The table below lists the elastic constant C11, mean nearest-neighbour distance, formation energy and maximum zone-centre phonon frequency without LO shift of 9 crystals of space group F-43m that contain silver, calculated with PET-OMat-S in UPET. Calculations such as these cannot establish that every crystal here can be made, and some of the crystals exist only on paper.

```
crystal	C11 (GPa)	mean nearest-neighbour distance (Å)	formation energy (eV/atom)	max. phonon at Γ, no LO shift (cm⁻¹)
CdAg2Pb	41.8	3.074	0.1055	93.8
Ag2AuBi	60.2	3.021	0.0915	85.2
MgZrTlAg	85.7	3.019	-0.0423	194.1
MgHfTlAg	88.1	3.007	0.0531	194.0
MgTiTlAg	83.9	2.945	0.0570	208.7
ErAg4Re	139.7	2.868	0.4070	271.0
AlAgPtRu	203.3	2.700	-0.1558	240.1
AlNiAg2	115.3	2.697	-0.0532	218.7
CrFeCoAg	137.5	2.629	0.5058	218.9
```

The highest formation energy in the table belongs to CrFeCoAg (0.5058 eV/atom), the lowest to AlAgPtRu (-0.1558 eV/atom). Knowing the elastic constant C11 of a crystal in this table gives no clear indication of its formation energy.